Maximum zone-centre phonon frequency without LO shift, minimum optical phonon frequency and volume per atom of crystals of space group P4/mmm, calculated values

The table lists 7 crystals of space group P4/mmm. For each, the maximum zone-centre phonon frequency without LO shift, minimum optical phonon frequency and volume per atom come from PBEsol calculations run in VASP 6.6.1.

| crystal | max. phonon at Γ, no LO shift (cm⁻¹) | min. optical phonon at Γ (cm⁻¹) | volume per atom (Å³) |
|---|---|---|---|
| Al2TeS | 291.86 | -185.2 | 21.032 |
| Zn2TeS | 189.15 | -112.8 | 19.485 |
| Cu2ClF | 328.04 | -93.7 | 13.428 |
| SnPbTeSe | 99.98 | -71.4 | 30.089 |
| CsPbIBr2 | 88.98 | -29.6 | 43.456 |
| ZnAl6Hg | 285.46 | 39.3 | 16.827 |
| NiPt2W | 179.65 | 76.1 | 14.041 |

- In most cases, the crystal with the higher maximum zone-centre phonon frequency without LO shift has the smaller volume per atom.
- An exception is Al2TeS: its maximum zone-centre phonon frequency without LO shift is higher than that of NiPt2W (291.86 cm⁻¹ against 179.65 cm⁻¹), yet its volume per atom is larger (21.032 Å³ against 14.041 Å³).
- The volume per atom ranges from 13.428 Å³ for Cu2ClF to 43.456 Å³ for CsPbIBr2.

Read any negative phonon frequency in the table as imaginary. An imaginary frequency means the structure is not stable in this form.